Volume per atom, bulk modulus, Poisson's ratio and Young's modulus for a set of crystals that contain palladium

The following table gathers calculated volume per atom, bulk modulus, Poisson's ratio and Young's modulus for 13 crystals that contain palladium. The calculations were performed in MACE 0.3.16 at the MACE-MPA-0 level.

| crystal | volume per atom (Å³) | bulk modulus (GPa) | Poisson's ratio | Young's modulus (GPa) |
|---|---|---|---|---|
| InAuPd2Sn (P3m1) | 20.0 | 86.5 | 0.376 | 64.4 |
| ScPdSb (half-Heusler) | 21.5 | 96.1 | 0.337 | 94.1 |
| Pd2SeO (Fmmm) | 16.8 | 100.9 | 0.413 | 52.4 |
| PdPtS2 (P2/m) | 19.2 | 109.7 | 0.391 | 71.8 |
| Zr3Al3Cu2Pd (P-62m) | 17.2 | 111.8 | 0.293 | 138.7 |
| Ti2CoPdSi4 (Pm) | 14.6 | 129.4 | 0.337 | 126.6 |
| CoNiPd2 (Pmm2) | 13.4 | 181.7 | 0.333 | 182.4 |
| FeNi2Pd (R3m) | 12.6 | 184.3 | 0.312 | 207.4 |
| Co3Pd (Imm2) | 12.2 | 186.0 | 0.301 | 222.2 |
| Co4Pd (I4/mmm) | 11.9 | 192.1 | 0.292 | 240.2 |
| Ni3Pd (P-6m2) | 12.2 | 194.4 | 0.326 | 203.2 |
| Fe2Ni4PdPt (Pm) | 12.5 | 198.2 | 0.301 | 236.2 |
| Cr2Pd3Pt3 (Fmmm) | 15.1 | 201.6 | 0.305 | 236.1 |

Taken as a whole, the table shows the Poisson's ratio decreasing as the Young's modulus increases, albeit not in every case. The tendency does not hold for FeNi2Pd and Zr3Al3Cu2Pd. Although the Young's modulus of FeNi2Pd is higher (207.4 GPa as against 138.7 GPa), its Poisson's ratio of 0.312 is higher than the 0.293 of Zr3Al3Cu2Pd.